# Calculated band gap, ionisation energy and electron affinity of films that contain sulfur

We calculate the band gap, ionisation energy and electron affinity of 13 films that contain sulfur with PBE, using SIESTA, and collect the results in the table below. You start from structures that were already relaxed with r2SCAN.

| crystal | crystal structure | film | band gap (eV) | ionisation energy (eV) | electron affinity (eV) |
|---|---|---|---|---|---|
| BaSnS2(010) | P2_1/c | 18.7 Å | 1.9 | 3.58 | 1.7 |
| Zn2SeS(11-20) | P3m1 | 5.8 Å | 2.9 | 5.93 | 3.0 |
| BaTeS2(100) | P-42_1m | 7.2 Å | 1.5 | 5.44 | 4.0 |
| Cd2HgSeS2(010) | Cm | 8.3 Å | 1.5 | 5.80 | 4.3 |
| InCuSeS(010) | Cc | 11.9 Å | 0.7 | 4.92 | 4.2 |
| CuSbS2(100) | Pnma | 12.0 Å | 0.3 | 5.08 | 4.8 |
| Zn5TeSe2S2(100) | Imm2 | 6.0 Å | 1.8 | 5.06 | 3.2 |
| Cs2S3(100) | Cmc2_1 | 15.1 Å | 1.5 | 3.83 | 2.3 |
| NaLuS2(11-20) | R-3m | 5.8 Å | 1.7 | 4.27 | 2.5 |
| ZnCdSeS(11-20) | R3m | 4.0 Å | 2.6 | 6.03 | 3.4 |
| BiS2(001) | C2/m | 22.0 Å | 1.2 | 4.97 | 3.8 |
| ZnHg2TeS2(100) | Imm2 | 6.4 Å | 1.6 | 5.52 | 4.0 |
| KYS2(11-20) | R-3m | 4.1 Å | 3.1 | 4.99 | 1.9 |

The band gap is largest for KYS2(11-20), at 3.1 eV, and smallest for CuSbS2(100), at 0.3 eV. You can see a tendency for the electron affinity to be smaller where the band gap is larger. Compare ZnCdSeS(11-20) and Cs2S3(100): the band gap is 2.6 eV for ZnCdSeS(11-20) and 1.5 eV for Cs2S3(100), while the electron affinity is 3.4 eV and 2.3 eV. So ZnCdSeS(11-20) has the larger band gap but a larger electron affinity. Zn2SeS(11-20) likewise departs from the pattern when you set it beside BaSnS2(010). Its band gap is larger (2.9 eV versus 1.9 eV), but its electron affinity is larger, with 3.0 eV against 1.7 eV. Split the table into the 4 crystals that contain zinc and the rest. The mean band gap is 2.2 eV in the first group and 1.5 eV in the second.